Listed here are 9 crystals that contain oxygen with their elastic constant C13 and Poisson's ratio, all calculated with PBE+D3(BJ) using the unnamed plane-wave code.

```
crystal          C13 (GPa)  Poisson's ratio
Mg2SiSnO6 (R3)       73.55             0.26
YBiS2O (P4/nmm)      36.00             0.31
Ta2W2O11 (R-3m)      27.77             0.29
V2Mo2O11 (R-3m)      27.46             0.27
CuSnO2 (P4mm)        25.25             0.32
ZnH2O2 (P-3m1)       21.08             0.26
LaIO (P4/nmm)        17.96             0.21
MgH2O2 (P-3m1)       13.93             0.20
SnSb2O6 (R3)          7.22             0.34
```

Of the crystals listed, SnSb2O6 has the highest Poisson's ratio (0.34) and MgH2O2 the lowest Poisson's ratio (0.20). In this table the Poisson's ratio and the elastic constant C13 show no clear relation. The mean Poisson's ratio is 0.31 for the 3 crystals that contain tin and 0.26 for the remainder.